**Point defects in crystals that contain zinc and their calculated gap between filled and empty levels, defect formation energy and maximum shift of a host atom**

These 12 point defects in crystals that contain zinc are listed with their gap between filled and empty levels, defect formation energy and maximum shift of a host atom, which we calculated with PBE in VASP.

```
crystal,crystal structure,defect,gap between filled and empty levels (eV),defect formation energy (eV),max. shift of a host atom (Å)
Zn2SiGeN4,Pc,"Si-on-Ge antisite, cell of 32 atoms",2.616,-2.3,0.11
ZnCdGe2O6,R3,"Cd-on-Zn antisite, cell of 40 atoms",1.688,0.6,0.12
MgZn3Se2S2,P3m1,"Se interstitial, cell of 33 atoms",1.475,2.0,0.99
Zn2CdTe3,P3m1,"Cd-on-Te antisite (next to 1 Cd and 3 Zn), cell of 24 atoms",0.063,2.8,0.15
Zn4TeSe3,P-43m,"Zn-on-Se antisite, cell of 32 atoms",0.971,3.1,0.60
MgZnSeS,P3m1,"Se vacancy (site 4 of 4), cell of 47 atoms",1.572,3.4,0.96
ZnCd2Se2S,Imm2,"Zn vacancy, cell of 29 atoms",0.000,3.5,0.17
Mg3Zn2O5,C2/m,"Zn vacancy, cell of 29 atoms",0.000,4.4,0.16
ZnBeO2,P3m1,"O vacancy (next to 3 Be and 1 Zn), cell of 35 atoms",1.516,5.0,0.40
ZnCoO3,R-3,"Co vacancy, cell of 39 atoms",0.000,5.6,0.35
MgZn2O3,P3m1,"Mg vacancy, +0.75% biaxial strain in the (0001) plane, cell of 23 atoms",0.000,7.9,0.25
Mg3Zn2CdO6,P3m1,"Mg vacancy (site 3 of 3), cell of 35 atoms",0.000,8.0,0.33
```

As the defect formation energy goes up, the gap between filled and empty levels mostly goes down. The trend fails for the O vacancy in ZnBeO2 and the Cd-on-Te antisite in Zn2CdTe3. The O vacancy in ZnBeO2 leads in defect formation energy, 5.0 eV to 2.8 eV, and yet its gap between filled and empty levels of 1.516 eV is larger than the 0.063 eV of the Cd-on-Te antisite in Zn2CdTe3.

The defects are neutral, and their energies refer to atoms exchanged with the pure elements.